Calculated electron affinity, band gap and ionisation energy of films that contain hafnium

Given: the electron affinity, band gap and ionisation energy of 6 films that contain hafnium, as calculated with r2SCAN in GPAW. Before these calculations, the crystal structures were relaxed with PBE.

<table>
<tr><th>crystal</th><th>crystal structure</th><th>film</th><th>electron affinity (eV)</th><th>band gap (eV)</th><th>ionisation energy (eV)</th></tr>
<tr><td>HfSiSe(100)</td><td>P4/nmm</td><td>3.6 Å</td><td>4.795</td><td>0.21</td><td>5.00</td></tr>
<tr><td>HfTiS4(010)</td><td>Pc</td><td>18.6 Å</td><td>5.369</td><td>0.88</td><td>6.25</td></tr>
<tr><td>HfGeO4(100)</td><td>Cmmm</td><td>13.1 Å</td><td>6.839</td><td>1.47</td><td>8.31</td></tr>
<tr><td>HfCdO3(001)</td><td>C2/m</td><td>7.1 Å</td><td>3.238</td><td>3.21</td><td>6.44</td></tr>
<tr><td>HfSnO4(010)</td><td>P2_1/m</td><td>7.0 Å</td><td>4.140</td><td>3.38</td><td>7.52</td></tr>
<tr><td>HfO2(100)</td><td>P4_2/nmc</td><td>9.0 Å</td><td>1.652</td><td>3.61</td><td>5.27</td></tr>
</table>

As a tendency, the band gap is smaller where the electron affinity is larger. Compare HfGeO4(100) and HfSiSe(100): HfGeO4(100) has the larger electron affinity (6.839 eV, 4.795 eV), but the larger band gap (1.47 eV, 0.21 eV). Of these, HfO2(100) has the largest band gap (3.61 eV) and HfSiSe(100) the smallest band gap (0.21 eV).